On the Debye temperature and elastic constant C44 of crystals of two elements

The following table holds calculated Debye temperature and elastic constant C44 for 14 crystals of two elements. The calculations used rev-vdW-DF2 and were run in VASP.

| crystal | structure | elastic Debye temperature (K) | C44 (GPa) |
|---|---|---|---|
| BN | zinc blende | 1898 | 452.0 |
| PtRu3 | Cu3Au type | 499 | 237.3 |
| AlCo | CsCl type | 623 | 144.0 |
| TiZn3 | Cu3Au type | 347 | 76.7 |
| As3P | R-3m | 309 | 47.0 |
| InN | wurtzite | 367 | 45.3 |
| SiSe2 | I-42d | 226 | 31.6 |
| MgSe2 | Pa-3 | 309 | 30.5 |
| GeSe | rock salt | 327 | 28.8 |
| CdO | wurtzite | 207 | 16.4 |
| LiGa3 | Cu3Au type | 241 | 15.5 |
| MgGa3 | Cu3Au type | 189 | 11.7 |
| CdTe | wurtzite | 150 | 10.0 |
| P2O3 | Fd-3m | 199 | 6.8 |

A higher elastic constant C44 is, for the most part, accompanied by a higher Debye temperature. The tendency does not hold for SiSe2 and GeSe. Although SiSe2 has a higher elastic constant C44 (31.6 GPa, compared with 28.8 GPa), its Debye temperature is lower: 226 K against 327 K.